I calculated the minimum direct gap, ionisation energy and electron affinity of 9 sheets that contain oxygen with HSE06@PBE in GPAW. The results are in the table. Before these calculations, the structures were relaxed with PBE+D3(BJ), a different method.

| crystal | form | minimum direct gap (eV) | ionisation energy (eV) | electron affinity (eV) |
|---|---|---|---|---|
| SnO2 | 2 layers | 4.05 | 9.614 | 5.840 |
| In2Cd2O5 | 2 layers | 1.84 | 8.870 | 7.079 |
| Ge2CO2 | 5 layers | 2.80 | 8.460 | 5.663 |
| Hg2GeO4 | single layer | 4.35 | 8.208 | 4.069 |
| LaIO | 2 layers | 5.18 | 7.113 | 1.929 |
| YIO | 3 layers | 4.80 | 6.851 | 2.256 |
| Li4I2O | single layer | 5.69 | 6.661 | 1.220 |
| SnO | single layer | 3.61 | 6.038 | 2.687 |
| ZnSn2O3 | 2 layers | 1.91 | 4.809 | 2.968 |

Of the crystals in the table, SnO2 has the highest ionisation energy, 9.614 eV, and ZnSn2O3 the lowest ionisation energy, 4.809 eV. Crystals with a higher ionisation energy mostly have a larger electron affinity as well, though not without exceptions. Compare LaIO with ZnSn2O3: ionisation energy 7.113 eV against 4.809 eV, electron affinity 1.929 eV against 2.968 eV. The ionisation energy of LaIO is higher, and still its electron affinity is smaller.